# Density of states near the Fermi level, maximum atomic spin moment and degree of spin polarisation near the Fermi level of selected crystals of four elements

For 13 crystals of four elements I calculated density of states near the Fermi level, maximum atomic spin moment and degree of spin polarisation near the Fermi level with rSCAN. The runs were done in VASP, and the results are in the table. The structures had been relaxed with PBEsol beforehand. Mean atomic mass is fixed by composition and is listed for reference, not as a result.

```
crystal             DOS within 0.2 eV of the Fermi level (states/eV per atom)  mean atomic mass (u)  max. spin moment of an atom (μB)  degree of spin polarisation (%)
MnNiRhSn (F-43m)                                                         0.70                 83.81                              3.91                             44.2
FeNiPdPt (P4/mmm)                                                        0.63                104.01                              3.36                             53.7
GdCoAgB2 (I-4m2)                                                         0.56                 69.13                              6.80                             20.8
Sr2CdMoS6 (I4/m)                                                         0.53                 57.60                              0.93                             77.2
LiLaVAs2 (Pmmm)                                                          0.47                 69.33                              2.21                             21.3
VPt2Te2Se4 (C2/m)                                                        0.32                112.47                              1.75                             39.0
La2ScRuO6 (Fm-3m)                                                        0.31                 51.98                              0.80                             99.6
HfTiCrN3 (Imm2)                                                          0.30                 53.40                              2.70                             22.6
La2VZnO6 (P4/mmm)                                                        0.28                 49.01                              1.05                             86.6
SrRu2PbO6 (Fm-3m)                                                        0.25                 59.30                              1.43                             61.7
NbFeCoSi (F-43m)                                                         0.22                 58.94                              1.21                             95.8
Ba2CuWO6 (Fm-3m)                                                         0.21                 61.80                              0.66                            100.0
RuSnPb2O6 (P4/mmm)                                                       0.20                 73.02                              1.42                             87.3
```

Crystals with a larger maximum atomic spin moment tend to have a lower degree of spin polarisation near the Fermi level, though not without exceptions. Compare MnNiRhSn with LiLaVAs2: maximum atomic spin moment 3.91 μB against 2.21 μB, so MnNiRhSn has the larger maximum atomic spin moment. Its degree of spin polarisation near the Fermi level, 44.2 %, is still higher than the 21.3 % of LiLaVAs2. Mean degree of spin polarisation near the Fermi level: 87.0 % for the 5 crystals that contain oxygen, 46.8 % for the remaining ones.